Using the unnamed code with rVV10, I calculated the mean nearest-neighbour distance and density of 8 crystals of space group R-3m, and these are the values.

| crystal | mean nearest-neighbour distance (Å) | density (g/cm³) |
|---|---|---|
| Zr3TiTe8 | 2.8787 | 5.894 |
| MgAl2Se4 | 2.4281 | 3.772 |
| Sb2Te3 | 3.0958 | 6.088 |
| Sc2GeTe2Se2 | 2.7571 | 4.818 |
| Bi2Te2Se | 3.1116 | 7.346 |
| ZrTe2 | 2.9363 | 6.037 |
| Bi2Se3 | 2.9556 | 7.259 |
| InS | 2.5680 | 4.442 |

Of all entries, Bi2Te2Se shows the largest mean nearest-neighbour distance, at 3.1116 Å, while the smallest mean nearest-neighbour distance belongs to MgAl2Se4, at 2.4281 Å. As a tendency, I see a higher density in the crystals whose mean nearest-neighbour distance is larger. One exception is Sb2Te3: its mean nearest-neighbour distance is larger than that of Bi2Se3 (3.0958 Å against 2.9556 Å), yet its density is lower (6.088 g/cm³ against 7.259 g/cm³).